Work function and density of states near the Fermi level of films with (110) faces

What follows is a table of work function and density of states near the Fermi level for 9 films with (110) faces, computed with PBE in CP2K. The structures were not relaxed with the same method. That step had been done with PBEsol beforehand.

| crystal | crystal structure | film | work function (eV) | DOS within 0.2 eV of the Fermi level (states/eV per atom) |
|---|---|---|---|---|
| Li3Au(110) | Fm-3m | 6.6 Å | 3.42 | 0.38 |
| ZrTi2N2O(110) | I4mm | 6.6 Å | 2.35 | 0.43 |
| Li2GaPt(110) | F-43m | 8.5 Å | 3.86 | 0.38 |
| Li2GaIr(110) | F-43m | 4.2 Å | 3.45 | 0.40 |
| RuO2(110) | Pa-3 | 3.4 Å | 5.16 | 0.82 |
| Al2NiAgRu(110) | I4mm | 4.2 Å | 4.72 | 0.83 |
| AgAu5(110) | C2/m | 8.2 Å | 4.89 | 0.31 |
| ZrTaSi4(110) | F222 | 6.4 Å | 4.15 | 0.57 |
| BaHg(110) | CsCl type | 11.6 Å | 2.57 | 0.84 |

If you sort the crystals by density of states near the Fermi level, the work function jumps around without any clear trend. With a density of states near the Fermi level of 0.83 states/eV per atom, Al2NiAgRu(110) is very close to BaHg(110) at 0.84 states/eV per atom. Even so, the work function of Al2NiAgRu(110) is 4.72 eV, clearly apart from the 2.57 eV of BaHg(110).